### Calculated minimum direct gaps of crystals of the CdI2 type

Calculated minimum direct gaps are tabulated for 8 crystals of the CdI2 type. Calculations were done with HSE06+D3(BJ) in VASP. Structures were relaxed beforehand with r2SCAN+D3(BJ), not with the method used here. The mean atomic mass is not a calculated result. It follows from the formula.

\begin{tabular}{lrr}
\hline
crystal & minimum direct gap (eV) & mean atomic mass (u) \\
\hline
PdO2 & 2.84 & 46 \\
SiS2 & 2.88 & 31 \\
HfSe2 & 2.24 & 112 \\
SiO2 & 8.65 & 20 \\
PtS2 & 1.60 & 86 \\
SnS2 & 2.78 & 61 \\
HfS2 & 2.78 & 81 \\
GeS2 & 2.10 & 46 \\
\hline
\end{tabular}

SiO2 has the largest minimum direct gap in the table, at 8.65 eV. PtS2 has the smallest, at 1.60 eV. Where the minimum direct gap is larger, the mean atomic mass is usually lower. Against this trend, the mean atomic mass of HfS2 (81 u) is higher than that of GeS2 (46 u), even though the minimum direct gap of HfS2 (2.78 eV) is larger than that of GeS2 (2.10 eV). Going down a group in the series SiS2 2.88 eV, GeS2 2.10 eV, SnS2 2.78 eV, the minimum direct gap does not change in one direction only.